Electron affinity, surface energy, band gap and ionisation energy of films with (10-10) faces that contain selenium

I ran PBEsol calculations in GPAW for 9 films with (10-10) faces that contain selenium. The table gives their electron affinity, surface energy, band gap and ionisation energy.

```
crystal,crystal structure,film,electron affinity (eV),surface energy (J/m²),band gap (eV),ionisation energy (eV)
HgSe(10-10),wurtzite,11.3 Å,5.0,0.18,0.31,5.280
CdSe(10-10),wurtzite,14.9 Å,4.7,0.31,0.99,5.684
Sn2PbSe2S(10-10),P-3m1,7.3 Å,4.5,0.39,0.44,4.915
MgZnSe2(10-10),P6_3mc,7.1 Å,4.3,0.50,1.58,5.913
Pb6SeS5(10-10),P-3m1,7.3 Å,4.2,0.42,0.89,5.110
Pb3Te2Se(10-10),P-3m1,7.7 Å,4.2,0.42,0.55,4.707
SnPb2Te2Se(10-10),P-3m1,15.4 Å,4.0,0.42,0.40,4.379
MgSe(10-10),wurtzite,11.0 Å,3.7,0.46,2.60,6.261
ZnBe3Cd2Te3Se3(10-10),P31m,6.1 Å,3.6,0.37,2.04,5.656
```

The band gap ranges from 0.31 eV for HgSe(10-10) to 2.60 eV for MgSe(10-10). Crystals with a higher ionisation energy mostly have a larger band gap as well. It is a tendency, not a strict rule.

Against this, HgSe(10-10) has a higher ionisation energy than Pb3Te2Se(10-10) (5.280 eV against 4.707 eV). Its band gap, 0.31 eV, is smaller than that of Pb3Te2Se(10-10), 0.55 eV. The 4 crystals that contain lead have a mean band gap of 0.57 eV. The others average 1.50 eV.